# Summary of band gap, ionisation energy and electron affinity in films that contain selenium

This table covers 7 films that contain selenium. Their band gap, ionisation energy and electron affinity were calculated in GPAW 26.7.0 at the PBE+D3(BJ) level. Before these calculations, the crystal structures were relaxed with r2SCAN.

| crystal | crystal structure | film | band gap (eV) | ionisation energy (eV) | electron affinity (eV) |
|---|---|---|---|---|---|
| CdSe(10-10) | wurtzite | 15.2 Å | 1.09 | 5.710 | 4.6 |
| TlCuSe2(110) | I-42d | 4.1 Å | 0.29 | 4.856 | 4.6 |
| MgCdSe2(11-20) | R3m | 10.8 Å | 1.87 | 5.917 | 4.0 |
| Zn2CdSeS2(11-20) | P3m1 | 5.9 Å | 2.01 | 5.864 | 3.9 |
| MgSe(11-20) | wurtzite | 6.3 Å | 2.81 | 6.008 | 3.2 |
| Na4SeS(101) | P4/mmm | 3.8 Å | 2.19 | 3.949 | 1.8 |
| BeSe(110) | zinc blende | 14.6 Å | 4.21 | 5.865 | 1.7 |

Of all entries, BeSe(110) has the largest band gap, at 4.21 eV, and TlCuSe2(110) the smallest, at 0.29 eV. On the whole, entries whose band gap is larger show a smaller electron affinity. Despite a band gap of 2.81 eV, larger than the 2.19 eV of Na4SeS(101), MgSe(11-20) has an electron affinity of 3.2 eV, which is larger than the 1.8 eV of Na4SeS(101).